## Numerical experiment: Fermi velocity and density of states near the Fermi level of elemental crystals

The following table gives the Fermi velocity and density of states near the Fermi level of 15 elemental crystals. The values are results of revPBE calculations carried out in FLEUR MaX-R8.1. Before these calculations, all structures were relaxed with PBEsol.

```
crystal	mean Fermi velocity (×10⁵ m/s)	DOS within 0.2 eV of the Fermi level (states/eV per atom)
Pr (fcc)	1.5	6.014
Y (hcp)	2.6	1.935
V (bcc)	4.1	1.711
Ba (bcc)	4.0	1.238
Ru (fcc)	7.0	1.054
Fe (bcc)	4.2	0.923
K (bcc)	8.3	0.739
In (bcc)	15.0	0.467
Na (bcc)	10.8	0.454
W (bcc)	8.2	0.443
Cu (fcc)	10.9	0.298
Au (fcc)	13.6	0.280
Au (bcc)	14.2	0.279
Ag (P6_3/mmc)	13.7	0.268
Ag (fcc)	14.3	0.261
```

- The highest Fermi velocity belongs to In (15.0 ×10⁵ m/s) and the lowest to Pr (1.5 ×10⁵ m/s).
- On the whole, the Fermi velocity is lower where the density of states near the Fermi level is higher.
- In and Au (fcc) do not fit the pattern. With 0.467 states/eV per atom, In has a higher density of states near the Fermi level than Au (fcc) with 0.280 states/eV per atom, yet the Fermi velocity of In (15.0 ×10⁵ m/s) is higher than that of Au (fcc) (13.6 ×10⁵ m/s).